**Silicon-doped crystals that contain oxygen and their maximum atomic spin moment, gap between filled and empty levels and substitution energy**

Listed here are 8 silicon-doped crystals that contain oxygen with their maximum atomic spin moment, gap between filled and empty levels and substitution energy. The values come from calculations with r2SCAN, run in VASP.

```
crystal   crystal structure                      defect  max. spin moment of an atom (μB)  gap between filled and empty levels (eV)  substitution energy (eV)
ZnN2O6                 Pa-3  Si-doped, cell of 36 atoms                               0.2                                       0.0                      -4.4
KPTeH2O3                 Cm  Si-doped, cell of 32 atoms                               0.2                                       0.0                      -0.9
KNa2AsO4              I-42m  Si-doped, cell of 32 atoms                               0.2                                       0.0                      -1.9
NaNO3                  R-3c  Si-doped, cell of 30 atoms                               0.3                                       0.2                      -4.0
TaAlO4                 Cmmm  Si-doped, cell of 24 atoms                               0.3                                       0.5                       1.9
La2O3                 P-3m1  Si-doped, cell of 30 atoms                               0.5                                       0.0                       8.8
NbInO4                 P2/c  Si-doped, cell of 24 atoms                               0.6                                       0.1                       0.2
BiVO4              I4_1/amd  Si-doped, cell of 36 atoms                               0.9                                       0.9                      -0.7
```

The maximum atomic spin moment and the gap between filled and empty levels mostly rise together in this table. Against the trend, Si-doped NbInO4 combines a larger maximum atomic spin moment than Si-doped TaAlO4 (0.6 μB versus 0.3 μB) with a smaller gap between filled and empty levels (0.1 eV versus 0.5 eV).